Below are band gap on the k-point mesh, formation energy and lattice parameter c for 11 crystals of space group P4_322. These are calculated values, obtained with PBE+U in VASP 6.6.1. Zero stands for any gap under 0.1 eV.

```
crystal   gap on the k-point mesh (eV)  formation energy (eV/atom)  c (Å)
VTlSbO4                            0.0                      -1.680   9.71
ZnCoSbO4                           0.0                      -1.560   8.87
FeAgSbO4                           0.1                      -1.402   8.57
VAgBiO4                            0.3                      -1.601   9.27
LiCrSbO4                           0.8                      -1.991   7.86
ZnCrRhO4                           1.2                      -1.811   8.56
NbCoAgO4                           1.8                      -1.897   8.71
LiNbFeO4                           2.3                      -2.506   8.34
NaNbNiO4                           3.0                      -2.262   8.73
NaTaNiO4                           4.1                      -2.463   8.81
Li2MnF4                            4.4                      -3.081   8.55
```

Of the crystals listed, 4 contain antimony. Their mean band gap on the k-point mesh is 0.2 eV, against 2.4 eV for the others. A larger band gap on the k-point mesh tends to go with a lower formation energy. This is a tendency, not a strict rule. FeAgSbO4 and VTlSbO4 go against this tendency. FeAgSbO4 has the larger band gap on the k-point mesh of the two (0.1 eV against 0.0 eV). Yet its formation energy is higher: -1.402 eV/atom against -1.680 eV/atom.